Calculated formation energy and minimum direct gap for crystals that contain indium

I used VASP with PBE+D3(BJ) to calculate the formation energy and minimum direct gap of the 12 crystals that contain indium in this table. The mean atomic mass in the table is not a calculated result. It follows from the formula.

| crystal | mean atomic mass (u) | formation energy (eV/atom) | minimum direct gap (eV) |
|---|---|---|---|
| GaIn3Te2Se2 (Cm) | 103 | −0.36 | 0.208 |
| In2Se3 (Imm2) | 93 | −0.48 | 0.237 |
| In4TeSeS2 (R3m) | 91 | −0.45 | 0.243 |
| LiInBr4 (P3m1) | 74 | −1.00 | 0.309 |
| Ga5In3Se8 (Cm) | 83 | −0.51 | 0.514 |
| In8Se5S3 (Pm) | 88 | −0.51 | 0.520 |
| Ga4In4Se5S3 (P3m1) | 77 | −0.53 | 0.605 |
| InP (wurtzite) | 73 | −0.18 | 0.681 |
| InCuP2O6 (C2) | 34 | −1.50 | 0.725 |
| CsRbInAgCl6 (F-43m) | 65 | −1.50 | 0.941 |
| LiInI2Br2 (P2/m) | 89 | −1.17 | 1.663 |
| AlInS3 (Cm) | 48 | −0.85 | 1.929 |

Sorting by minimum direct gap roughly reverses the order by mean atomic mass, since larger minimum direct gaps tend to come with lower mean atomic masses. One pair that does not fit is LiInI2Br2 (minimum direct gap 1.663 eV, mean atomic mass 89 u) and LiInBr4 (minimum direct gap 0.309 eV, mean atomic mass 74 u). The minimum direct gap of LiInI2Br2 is larger, and still its mean atomic mass is higher. I keep in mind that calculations like these say nothing about whether each crystal can be made, and some exist only on paper.